Bulk modulus, density and Poisson's ratio in crystals of four elements

We calculated the bulk modulus, density and Poisson's ratio of 9 crystals of four elements. The method was AM05. The program was SIESTA. The results are collected in the table below.

| crystal | structure | bulk modulus (GPa) | density (g/cm³) | Poisson's ratio |
|---|---|---|---|---|
| RbMg4As2P | P4/mmm | 26 | 2.94 | 0.260 |
| CsLiWO4 | F-43m | 38 | 4.28 | 0.390 |
| RbKCd2F6 | Fm-3m | 56 | 4.39 | 0.318 |
| LiLaCdP2 | Pmmm | 70 | 5.51 | 0.255 |
| Ta2SbPS2 | Cm | 89 | 8.60 | 0.301 |
| Li2TaNbO6 | R3 | 112 | 5.98 | 0.225 |
| ScIn2Cu3O6 | C2/m | 128 | 5.73 | 0.380 |
| MgZnIn4O8 | F-43m | 137 | 6.14 | 0.318 |
| ZnCdSn2O6 | R3 | 139 | 6.88 | 0.354 |

The bulk modulus is highest for ZnCdSn2O6. Its value is 139 GPa. The bulk modulus is lowest for RbMg4As2P. Its value is 26 GPa. The bulk modulus and the density tend to move together. Where the bulk modulus is higher, the density is usually higher too. A few crystals may not follow this. Take ScIn2Cu3O6 and Ta2SbPS2 as a counterexample. Their bulk modulus values are 128 GPa and 89 GPa. Their density values are 5.73 g/cm³ and 8.60 g/cm³. So ScIn2Cu3O6 has the higher bulk modulus, but its density is lower.